The table lists the elastic constant C11 and minimum direct gap of 17 crystals that contain chlorine, calculated with PBE+D3(BJ) in VASP 6.6.1.

```
crystal,C11 (GPa),minimum direct gap (eV)
Mg2PCl (R3m),77.02,0.29
Sb2Te2ICl (P3m1),51.84,0.61
As2Te2ICl (P3m1),68.80,0.81
TiAsCl (P3m1),104.95,0.87
Cd2I3Cl (R-3m),43.15,1.90
ZrPCl (P3m1),105.39,1.91
InSbI3Cl3 (P3),30.57,2.03
Zr2BrN2Cl (R3m),168.46,2.09
BiSbI3Cl3 (P3),26.77,2.18
Sb2I3Cl3 (P31m),28.84,2.21
SnPbCl6 (R3),22.99,2.71
BiClO (P4/nmm),133.76,2.95
Zn2BrCl3 (P3m1),72.05,3.21
SiPbCl6 (P312),23.97,3.60
CdCl2 (CdI2 type),55.52,3.60
Mg2BrCl3 (P3m1),70.56,4.61
Ca2BrCl3 (P3m1),46.93,5.28
```

No consistent trend connects the minimum direct gap with the elastic constant C11 in this table. With minimum direct gap values of 1.90 eV and 1.91 eV, Cd2I3Cl and ZrPCl are close in minimum direct gap. Their elastic constant C11 values, 43.15 GPa and 105.39 GPa, are clearly apart.